## Calculated entropy at 298 K and density of states near the Fermi level of crystals with the cubic Laves structure

The table below lists the entropy at 298 K and density of states near the Fermi level of 8 crystals with the cubic Laves structure, all calculated with PBEsol in VASP.

```
crystal,entropy at 298 K (J/(K·mol of atoms)),DOS within 0.2 eV of the Fermi level (states/eV per atom)
ZrV2,36,1.86
SrIr2,44,1.02
NaAu2,44,0.23
BaPd2,43,0.26
SrPd2,40,0.48
ScNi2,30,0.71
Au2Bi,56,0.22
CaPd2,37,0.57
```

ZrV2 comes out with the highest density of states near the Fermi level in the table, 1.86 states/eV per atom, whilst Au2Bi has the lowest density of states near the Fermi level, 0.22 states/eV per atom. On the whole, crystals with a higher entropy at 298 K have a lower density of states near the Fermi level, although the pattern is not perfect. One exception concerns SrIr2 and SrPd2. The entropy at 298 K is higher for SrIr2 (44 J/(K·mol of atoms)) than for SrPd2 (40 J/(K·mol of atoms)), while the density of states near the Fermi level of SrIr2, at 1.02 states/eV per atom, is higher than that of SrPd2, at 0.48 states/eV per atom.